Formation energy, lattice parameter a, degree of spin polarisation near the Fermi level and density of crystals with the Heusler structure

Here are 9 crystals with the Heusler structure with their formation energy, lattice parameter a, degree of spin polarisation near the Fermi level and density, all calculated with PBE in Quantum ESPRESSO 7.5.

<table>
<tr><th>crystal</th><th>formation energy (eV/atom)</th><th>a (Å)</th><th>degree of spin polarisation (%)</th><th>density (g/cm³)</th></tr>
<tr><td>FePt2Ir</td><td>0.1749</td><td>6.201</td><td>6.8</td><td>17.776</td></tr>
<tr><td>MnAlPt2</td><td>−0.6867</td><td>6.195</td><td>17.2</td><td>13.187</td></tr>
<tr><td>MnAlAu2</td><td>−0.2627</td><td>6.387</td><td>28.1</td><td>12.133</td></tr>
<tr><td>MnInNi2</td><td>−0.0915</td><td>6.054</td><td>34.6</td><td>8.596</td></tr>
<tr><td>Cr2TlCo</td><td>0.6705</td><td>6.340</td><td>53.6</td><td>9.574</td></tr>
<tr><td>FeRu2Si</td><td>−0.3668</td><td>5.903</td><td>58.6</td><td>9.237</td></tr>
<tr><td>MnGaCo2</td><td>−0.1974</td><td>5.710</td><td>60.6</td><td>8.654</td></tr>
<tr><td>NiRh2Sn</td><td>−0.2336</td><td>6.194</td><td>74.4</td><td>10.712</td></tr>
<tr><td>FeCoNi2</td><td>0.1140</td><td>5.656</td><td>82.7</td><td>8.524</td></tr>
</table>

I see a tendency for the degree of spin polarisation near the Fermi level to be lower in crystals whose density is higher. NiRh2Sn and MnInNi2 go against this: NiRh2Sn has the higher density (10.712 g/cm³ against 8.596 g/cm³), yet its degree of spin polarisation near the Fermi level is higher, 74.4 % against 34.6 %.